Calculations with PBE in Quantum ESPRESSO supplied the ionisation energy, band gap and electron affinity for the 6 films with (110) faces listed here. Before these calculations, the structures were relaxed with a different method, LDA.

```
crystal       crystal structure    film  ionisation energy (eV)  band gap (eV)  electron affinity (eV)
LuYN2(110)               P4/mmm   7.1 Å                     3.1            0.3                    2.81
ScInN2(110)              P4/mmm  11.3 Å                     3.7            0.2                    3.50
IrSbS(110)               Pmn2_1  12.1 Å                     4.9            0.3                    4.53
GaCuSe2(110)              I-42d   7.8 Å                     5.0            1.2                    3.85
AlP(110)            zinc blende   5.8 Å                     5.6            0.4                    5.17
ZrSiO4(110)            I4_1/amd   9.3 Å                     7.8            4.4                    3.36
```

The largest band gap in the table belongs to ZrSiO4(110) (4.4 eV), the smallest to ScInN2(110) (0.2 eV). There is a general tendency for the band gap to be larger where the ionisation energy is higher. One departure from the rule concerns ScInN2(110) and LuYN2(110). Although ScInN2(110) has the higher ionisation energy (3.7 eV, compared with 3.1 eV), its band gap of 0.2 eV is smaller than the 0.3 eV of LuYN2(110).